**Values of band gap and electronic permittivity across crystals that contain oxygen**

The table below holds the band gap and electronic permittivity of 10 crystals that contain oxygen, obtained from PBE calculations performed in Quantum ESPRESSO. The structures used here were obtained from an earlier relaxation with PBEsol. The mean atomic mass is not a calculated result but follows from the chemical formula. Compared with measurement, PBE generally yields band gaps that are too small.

| crystal | band gap (eV) | electronic relative permittivity | mean atomic mass (u) |
|---|---|---|---|
| SiO2 (P6_222) | 5.6 | 2.36 | 20.03 |
| TiSiO4 (F-43m) | 4.1 | 2.58 | 23.32 |
| SiGeO4 (I-4m2) | 3.5 | 3.59 | 27.45 |
| ZrSiO4 (F-43m) | 4.9 | 2.31 | 30.55 |
| SrCaTi2O6 (I-42m) | 2.3 | 6.23 | 31.94 |
| SrTiO3 (I4/mcm) | 2.0 | 6.23 | 36.70 |
| GaCuO2 (P6_3/mmc) | 1.0 | 5.92 | 41.32 |
| AlAgO2 (P6_3/mmc) | 1.6 | 5.84 | 41.71 |
| HfTiO4 (Cmmm) | 2.2 | 6.01 | 48.39 |
| HfSnO4 (Cmmm) | 2.4 | 4.46 | 60.20 |

For the 4 crystals that contain silicon, the electronic permittivity averages 2.71, compared with 5.78 for the rest. Crystals with a larger band gap tend to have a lower electronic permittivity. SrCaTi2O6 departs from this trend: its band gap of 2.3 eV exceeds the 1.6 eV of AlAgO2, yet its electronic permittivity of 6.23 is higher than the 5.84 of AlAgO2. Likewise, SrTiO3 combines a larger band gap than GaCuO2 (2.0 eV vs. 1.0 eV) with a higher electronic permittivity (6.23 vs. 5.92).